# Mean nearest-neighbour distance, ionisation energy and effective electron mass for sheets that contain antimony

For 8 sheets that contain antimony, the table gives the mean nearest-neighbour distance, ionisation energy and effective electron mass, as calculated with PBEsol in GPAW.

| crystal | mean nearest-neighbour distance (Å) | ionisation energy (eV) | electron mass (mₑ) |
|---|---|---|---|
| GeBiSbSe4 | 2.78 | 5.42 | 0.12 |
| BiSb3Se6 | 2.80 | 5.50 | 0.11 |
| ScSbS3 | 2.58 | 6.07 | 0.28 |
| BiSb5Se9 | 2.81 | 5.48 | 0.11 |
| BiSb3Te3Se3 | 2.85 | 5.14 | 0.10 |
| ScSbSe3 | 2.71 | 5.54 | 0.19 |
| HgSbSe2S | 2.46 | 5.82 | 0.14 |
| GeBiSbTe4 | 2.97 | 4.96 | 0.09 |

The effective electron mass tends to be smaller where the mean nearest-neighbour distance is larger. Counterexample: ScSbS3 and HgSbSe2S. Mean nearest-neighbour distance: 2.58 Å and 2.46 Å. Effective electron mass: 0.28 mₑ and 0.14 mₑ. So ScSbS3 has the larger mean nearest-neighbour distance and yet the larger effective electron mass.